The table lists the minimum direct gaps of 15 crystals of space group C222_1, calculated with HSE06@PBE in GPAW. Geometries were taken from a prior relaxation with PBE. Mean atomic masses are taken from the chemical formula, not calculated. Synthesisability is outside the scope of these calculations, and some entries are hypothetical.

| crystal | mean atomic mass (u) | minimum direct gap (eV) |
|---|---|---|
| AlGaBSb3 | 78.8 | 0.993 |
| AlGaBAs3 | 55.4 | 1.806 |
| SnO2 | 50.2 | 3.723 |
| SiPbO4 | 49.9 | 2.951 |
| AlGa2In2N5 | 46.6 | 1.646 |
| SnSiO4 | 35.1 | 4.731 |
| GeO2 | 34.9 | 5.142 |
| AlGaBP3 | 33.4 | 2.109 |
| Si3GeC2 | 30.2 | 1.004 |
| GaPO4 | 27.4 | 6.272 |
| Li2CdSiO4 | 27.3 | 4.424 |
| AlGaBN3 | 24.9 | 4.706 |
| Li2AlGaO4 | 21.8 | 5.516 |
| SiO2 | 20.0 | 7.364 |
| CO2 | 14.7 | 9.285 |

Where the minimum direct gap is larger, the mean atomic mass is usually lower. The trend does not hold for SnO2 compared with Si3GeC2. With a minimum direct gap of 3.723 eV against 1.004 eV, SnO2 still has the higher mean atomic mass, 50.2 u against 30.2 u. Likewise, GeO2 has a larger minimum direct gap than Li2CdSiO4 (5.142 eV vs. 4.424 eV) but the higher mean atomic mass of the two (34.9 u vs. 27.3 u). The 9 crystals that contain oxygen have a mean minimum direct gap of 5.490 eV. For the others, the mean is 2.044 eV.